The values of density of states near the Fermi level, mean nearest-neighbour distance and surface energy in this table are calculated, not measured. They come from PBE runs in GPAW for 16 films that contain boron.

```
crystal       crystal structure    film  DOS within 0.2 eV of the Fermi level (states/eV per atom)  mean nearest-neighbour distance (Å)  surface energy (J/m²)
Be2B(111)          antifluorite   7.9 Å                                                       0.17                               1.9313                    1.7
TaB(001)              rock salt  18.4 Å                                                       0.19                               2.2737                    2.2
ZnRuB4(110)                Pmm2   9.8 Å                                                       0.25                               1.8263                    0.9
MoB4(110)                  Immm   7.6 Å                                                       0.27                               1.8258                    2.0
NiB(001)                   Cmcm   8.9 Å                                                       0.32                               1.9378                    2.5
AlBAs2(110)                C2/m  10.5 Å                                                       0.33                               2.0773                    0.9
MgB2(11-20)              P6/mmm   7.7 Å                                                       0.34                               1.9293                    2.4
Co2MoB4(001)               Immm  18.6 Å                                                       0.36                               1.9365                    2.3
Pt2B(10-10)            P6_3/mmc  10.2 Å                                                       0.46                               2.1508                    1.1
MoB2(11-20)                R-3m   7.5 Å                                                       0.46                               1.8989                    3.0
Sc2BC2(110)              I4/mmm   4.7 Å                                                       0.49                               1.7685                    1.2
VB(001)                    Cmcm   5.9 Å                                                       0.51                               1.9649                    3.9
WB(001)                    Cmcm   7.8 Å                                                       0.61                               2.0620                    3.4
FeB(001)                   Pnma   8.0 Å                                                       0.64                               1.9178                    2.7
W2B(101)                 I4/mcm   3.6 Å                                                       0.71                               2.1729                    3.2
CoB(001)                   Pnma   7.8 Å                                                       0.79                               1.9114                    3.1
```

The highest density of states near the Fermi level here is 0.79 states/eV per atom, for CoB(001). The lowest is 0.17 states/eV per atom, for Be2B(111). Crystals with a higher density of states near the Fermi level mostly have a higher surface energy as well. The tendency has exceptions. Compare Sc2BC2(110) with NiB(001). The density of states near the Fermi level of Sc2BC2(110) is higher, at 0.49 states/eV per atom versus 0.32 states/eV per atom. Its surface energy, at 1.2 J/m² versus 2.5 J/m², is lower all the same.